# Table of computed density of states near the Fermi level and maximum atomic spin moment for crystals of space group Amm2

We compute the density of states near the Fermi level and maximum atomic spin moment of 7 crystals of space group Amm2 with rev-vdW-DF2, using VASP, and collect the results in the table below. The mean atomic mass column reflects the composition only and is not a result of the calculations.

| crystal | DOS within 0.2 eV of the Fermi level (states/eV per atom) | mean atomic mass (u) | max. spin moment of an atom (μB) |
|---|---|---|---|
| MgFeSn2H6 | 0.3 | 32 | 1.43 |
| NiHgO4 | 0.5 | 54 | 0.17 |
| CdNiO4 | 0.5 | 39 | 0.16 |
| CoNiN2Cl2 | 0.5 | 36 | 0.61 |
| CrNiO4 | 0.5 | 29 | 1.87 |
| FeCuO4 | 0.7 | 31 | 1.47 |
| MgCu3O4 | 1.0 | 35 | 0.24 |

The largest maximum atomic spin moment belongs to CrNiO4 (1.87 μB) and the smallest maximum atomic spin moment to CdNiO4 (0.16 μB). A larger maximum atomic spin moment mostly goes with a lower mean atomic mass in this set. The trend does not hold for NiHgO4 and CdNiO4. Although the maximum atomic spin moment of NiHgO4 is larger (0.17 μB against 0.16 μB), its mean atomic mass is higher (54 u against 39 u).